### Computed density and mean nearest-neighbour distance of crystals of space group P3m1

The table lists density and mean nearest-neighbour distance for 10 crystals of space group P3m1, calculated at the TPSS level with VASP. The column of mean atomic mass follows directly from each formula.

| crystal | density (g/cm³) | mean nearest-neighbour distance (Å) | mean atomic mass (u) |
|---|---|---|---|
| HfTiSi4C6 | 4.8 | 1.9276 | 34 |
| ZnGeN2 | 5.9 | 1.8831 | 42 |
| AlAgS2 | 4.5 | 2.4177 | 50 |
| NbVC | 6.9 | 2.0978 | 52 |
| Zn2CdS3 | 4.3 | 2.3742 | 57 |
| AlGa2SbP2 | 4.2 | 2.4176 | 58 |
| B6Sb5P | 5.7 | 2.1945 | 59 |
| Al2GaSbAs2 | 4.3 | 2.5058 | 66 |
| GaInAsN | 6.0 | 2.2534 | 68 |
| InAg2Au | 11.8 | 2.9073 | 132 |

A higher mean atomic mass tends to go with a larger mean nearest-neighbour distance. B6Sb5P and AlAgS2 run against this trend. The mean atomic mass of B6Sb5P is higher (59 u against 50 u), but its mean nearest-neighbour distance is smaller (2.1945 Å against 2.4177 Å). Among these crystals, InAg2Au shows the largest mean nearest-neighbour distance and ZnGeN2 the smallest, with 2.9073 Å and 1.8831 Å.